We calculated the formation energy and band gap of 8 crystals of space group P1 with r2SCAN, using VASP 6.6.1. The table shows the results. The mean atomic mass in the table is not a calculated result but follows directly from the formula.

| crystal | mean atomic mass (u) | formation energy (eV/atom) | band gap (eV) |
|---|---|---|---|
| Si3CO8 | 19 | -2.47 | 6.62 |
| ScAl6Ga4InN12 | 32 | -1.20 | 3.19 |
| Zn2Ag4Si2S7O | 54 | -0.73 | 2.07 |
| ZnCu2GeS4 | 49 | -0.57 | 0.67 |
| Al2GaSbAsP | 59 | -0.46 | 1.46 |
| ZnAg2HgAs2S6 | 69 | -0.30 | 1.77 |
| Zn2Si2SbAsP2 | 56 | -0.24 | 1.10 |
| SiGe2Pb | 95 | 0.20 | 0.00 |

The formation energy and the mean atomic mass tend to rise together: a higher formation energy usually goes with a higher mean atomic mass. The tendency does not hold for ZnCu2GeS4 and Zn2Ag4Si2S7O. Although the formation energy of ZnCu2GeS4 is higher (-0.57 eV/atom against -0.73 eV/atom), its mean atomic mass is lower (49 u against 54 u). The formation energy ranges from -2.47 eV/atom for Si3CO8 to 0.20 eV/atom for SiGe2Pb.